Electron affinity and surface energy relative to the bulk and H2 for a set of films that contain germanium

The table below lists the electron affinity and surface energy relative to the bulk and H2 of 6 films that contain germanium, all calculated at the LDA level with GPAW 26.7.0.

| crystal | crystal structure | film | electron affinity (eV) | surface energy against bulk and H2 (J/m²) |
|---|---|---|---|---|
| SiGe2Sn(11-20) | P3m1 | 4.1 Å, H-capped | 3.1 | 0.25 |
| SiGe2(100) | Pmn2_1 | 5.9 Å, H-capped | 3.4 | 0.23 |
| Si3Ge(11-20) | P3m1 | 7.7 Å, H-capped | 3.4 | 0.16 |
| SiGe4(100) | C2/m | 11.4 Å, H-capped | 3.7 | 0.33 |
| SiGeSn2(11-20) | R3m | 6.3 Å, H-capped | 3.8 | 0.14 |
| GeSn(10-10) | wurtzite | 11.1 Å, H-capped | 4.0 | 0.35 |

No crystal in the table exceeds GeSn(10-10) in electron affinity (4.0 eV), and none falls below SiGe2Sn(11-20) (3.1 eV). Knowing the electron affinity of a crystal in this set would tell one little about its surface energy relative to the bulk and H2.